Results for films with (110) faces: band gap and ionisation energy

I ran LDA calculations in GPAW 26.7.0 for 7 films with (110) faces, and the table gives their band gap and ionisation energy. Before these calculations, I relaxed the crystal structures with rev-vdW-DF2.

```
crystal                           film  band gap (eV)  ionisation energy (eV)
PbS(110)        8 Å, Pb at the surface            1.2                    4.89
PbSe(110)      13 Å, Pb at the surface            0.8                    4.96
SnPb2Se3(110)  13 Å, Sn at the surface            0.7                    5.19
PbSnS2(110)     8 Å, Sn at the surface            1.1                    5.20
GePb2Se3(110)  13 Å, Ge at the surface            0.5                    5.46
GePbS2(110)     8 Å, Ge at the surface            0.8                    5.53
ZnPbS2(110)     8 Å, Zn at the surface            0.4                    5.78
```

The ionisation energy is highest for ZnPbS2(110) (5.78 eV) and lowest for PbS(110) (4.89 eV). Where the band gap is larger, the ionisation energy is mostly lower. PbSnS2(110) does not follow this: its band gap is larger than that of PbSe(110) (1.1 eV against 0.8 eV), yet its ionisation energy is higher (5.20 eV against 4.96 eV).